Exercise: comparing maximum zone-centre phonon frequency without LO shift, Fermi velocity and Debye temperature across crystals of space group P4/mmm

Using r2SCAN as implemented in the unnamed code, the maximum zone-centre phonon frequency without LO shift, Fermi velocity and Debye temperature were calculated for 11 crystals of space group P4/mmm. The results are shown below.

```json
[
  {"crystal": "Cu2AgRh", "max. phonon at Γ, no LO shift (cm⁻¹)": 238.1, "mean Fermi velocity (×10⁵ m/s)": 4.8, "elastic Debye temperature (K)": 292},
  {"crystal": "ZrHfSiC", "max. phonon at Γ, no LO shift (cm⁻¹)": 468.3, "mean Fermi velocity (×10⁵ m/s)": 5.0, "elastic Debye temperature (K)": 459},
  {"crystal": "ZrHfAsC", "max. phonon at Γ, no LO shift (cm⁻¹)": 376.3, "mean Fermi velocity (×10⁵ m/s)": 7.8, "elastic Debye temperature (K)": 453},
  {"crystal": "TaVW2", "max. phonon at Γ, no LO shift (cm⁻¹)": 267.7, "mean Fermi velocity (×10⁵ m/s)": 5.7, "elastic Debye temperature (K)": 278},
  {"crystal": "HfNbCN", "max. phonon at Γ, no LO shift (cm⁻¹)": 575.7, "mean Fermi velocity (×10⁵ m/s)": 8.0, "elastic Debye temperature (K)": 611},
  {"crystal": "Ta3Nb", "max. phonon at Γ, no LO shift (cm⁻¹)": 195.5, "mean Fermi velocity (×10⁵ m/s)": 5.3, "elastic Debye temperature (K)": 255},
  {"crystal": "Ta2AlCu", "max. phonon at Γ, no LO shift (cm⁻¹)": 312.9, "mean Fermi velocity (×10⁵ m/s)": 3.8, "elastic Debye temperature (K)": 331},
  {"crystal": "TiAlW2", "max. phonon at Γ, no LO shift (cm⁻¹)": 358.7, "mean Fermi velocity (×10⁵ m/s)": 4.4, "elastic Debye temperature (K)": 366},
  {"crystal": "PtWMo2", "max. phonon at Γ, no LO shift (cm⁻¹)": 232.5, "mean Fermi velocity (×10⁵ m/s)": 6.3, "elastic Debye temperature (K)": 378},
  {"crystal": "TiIr2W", "max. phonon at Γ, no LO shift (cm⁻¹)": 271.0, "mean Fermi velocity (×10⁵ m/s)": 4.4, "elastic Debye temperature (K)": 363},
  {"crystal": "AgMo3", "max. phonon at Γ, no LO shift (cm⁻¹)": 258.9, "mean Fermi velocity (×10⁵ m/s)": 3.6, "elastic Debye temperature (K)": 342}
]
```

Looking down the maximum zone-centre phonon frequency without LO shift column, the largest value belongs to HfNbCN (575.7 cm⁻¹) and the smallest to Ta3Nb (195.5 cm⁻¹). As a rule, the Debye temperature and the maximum zone-centre phonon frequency without LO shift rise together here, although the rule need not hold for every pair. A case that runs against it is PtWMo2, whose Debye temperature of 378 K exceeds the 331 K of Ta2AlCu, while its maximum zone-centre phonon frequency without LO shift of 232.5 cm⁻¹ is lower than the value for Ta2AlCu, 312.9 cm⁻¹.